# Calculated formation energy and volume per atom for crystals of three elements

We use VASP 6.6.1 to calculate, with PBEsol, the formation energy and volume per atom of 17 crystals of three elements. The table collects the results.

| crystal | structure | formation energy (eV/atom) | volume per atom (Å³) |
|---|---|---|---|
| Ag2PdH4 | I4/mmm | 0.125 | 10.1 |
| Fe4SbAs | P4mm | 0.009 | 13.6 |
| GaIn6N7 | R3m | -0.071 | 14.9 |
| GaInN2 | Pmmn | -0.108 | 12.9 |
| VMnC | I-4m2 | -0.230 | 9.9 |
| MgAu2P | Cmcm | -0.233 | 17.9 |
| Al3Ga5Au4 | P-43m | -0.326 | 18.3 |
| HfCrAs4 | Cm | -0.413 | 17.1 |
| Ti2CuPt | P4mm | -0.493 | 14.6 |
| Ta5WC6 | C2/m | -0.527 | 10.8 |
| AlMoN2 | P4/mmm | -0.632 | 9.4 |
| V5MoN6 | P-6m2 | -1.268 | 8.6 |
| La4P3Te | Pm-3m | -1.543 | 28.2 |
| CaTeO4 | P6_222 | -1.689 | 18.3 |
| CaHfN2 | R-3m | -1.767 | 12.7 |
| MgZn2O3 | P-3m1 | -1.864 | 9.6 |
| LaP3O9 | C222_1 | -2.629 | 13.9 |

We find the largest volume per atom for La4P3Te, at 28.2 Å³, and the smallest volume per atom for V5MoN6, at 8.6 Å³. Here the volume per atom gives no clear guide to the formation energy. With a volume per atom of 12.9 Å³ for GaInN2 and 12.7 Å³ for CaHfN2, the two are close. Their formation energy is not: -0.108 eV/atom and -1.767 eV/atom. The mean volume per atom comes to 20.0 Å³ for the 3 crystals that contain phosphorus, against 12.9 Å³ for the rest.